The following band gap, density, minimum optical phonon frequency and volume per atom of 13 crystals that contain phosphorus were calculated with SIESTA at the PW91 level.

| crystal | structure | band gap (eV) | density (g/cm³) | min. optical phonon at Γ (cm⁻¹) | volume per atom (Å³) |
|---|---|---|---|---|---|
| B2PN | P-4m2 | 0.56 | 3.114 | 412 | 8.88 |
| WP | WC type | 0.00 | 12.031 | 384 | 14.82 |
| TaP | WC type | 0.00 | 10.999 | 324 | 16.00 |
| NbP | WC type | 0.00 | 6.361 | 320 | 16.17 |
| Al3P2N | I-4m2 | 0.83 | 2.546 | 127 | 17.05 |
| LaZnPO | P4/nmm | 0.70 | 5.678 | 63 | 18.37 |
| Sc2PCl3 | P4/mmm | 0.00 | 2.743 | 75 | 22.93 |
| AlInP2 | P-4m2 | 1.63 | 3.563 | 100 | 23.74 |
| GaInP2 | P-4m2 | 0.72 | 4.268 | 81 | 23.98 |
| AlIn2SbP2 | I-4m2 | 0.28 | 4.434 | 45 | 27.48 |
| In2AsP | R3m | 0.00 | 4.907 | 47 | 28.39 |
| AlIn2Sb2P | P3m1 | 0.00 | 4.697 | 38 | 31.29 |
| KHfPBr2 | P-6m2 | 0.40 | 4.314 | 54 | 31.43 |

Among these crystals, the highest minimum optical phonon frequency belongs to B2PN and the lowest minimum optical phonon frequency to AlIn2Sb2P. Crystals with a higher minimum optical phonon frequency mostly have a smaller volume per atom, though not without exception. Compare AlInP2 with LaZnPO: the minimum optical phonon frequency is 100 cm⁻¹ against 63 cm⁻¹, while the volume per atom is 23.74 Å³ against 18.37 Å³, so the volume per atom of AlInP2 is larger despite its higher minimum optical phonon frequency. Averaged over the 5 crystals that contain indium, the minimum optical phonon frequency is 62 cm⁻¹, compared with 220 cm⁻¹ for the rest.

With PW91, calculated volumes tend to be slightly too large. The densities are correspondingly slightly too low. Not every crystal listed here has necessarily been made. Some are known only from calculations, which cannot show whether synthesis is possible.